### Results for crystals of space group P3m1: effective electron mass, formation energy and volume per atom

The table lists the effective electron mass, formation energy and volume per atom of 9 crystals of space group P3m1, as calculated with r2SCAN in VASP. Values of mean atomic mass are taken from the formula and were not calculated. The synthesis of all of these crystals is not shown to be possible by such calculations. Some exist only on paper.

```
crystal     electron mass (mₑ)  mean atomic mass (u)  formation energy (eV/atom)  volume per atom (Å³)
Pb2SbCl                    0.4                   143                      -0.493                 36.77
ZnPb3Se2S2                 0.5                   114                      -0.549                 31.81
Mg3HgTe2S2                 0.2                    74                      -1.024                 28.34
Zn2CdHgS4                  0.1                    72                      -0.700                 22.55
Sc3In4BN8                  0.2                    45                      -0.682                 14.14
HfTi2SiC4                  0.7                    44                      -0.344                 13.03
ZrSi2C3                    0.5                    31                      -0.147                 12.29
HfSi2C3                    0.9                    45                      -0.198                 12.14
TiSi2C3                    0.9                    23                      -0.267                 11.25
```

No monotonic trend in effective electron mass is found down the group in the series TiSi2C3 0.9 mₑ, ZrSi2C3 0.5 mₑ, HfSi2C3 0.9 mₑ, in which only one element is varied. Crystals with a higher formation energy mostly have a larger effective electron mass as well.

Not all crystals follow this pattern. For ZrSi2C3, the formation energy is -0.147 eV/atom and thus higher than the -0.267 eV/atom of TiSi2C3, while the effective electron mass of ZrSi2C3 (0.5 mₑ) is smaller than that of TiSi2C3 (0.9 mₑ). The 4 crystals that contain silicon have a mean effective electron mass of 0.8 mₑ, against 0.3 mₑ for the remaining crystals.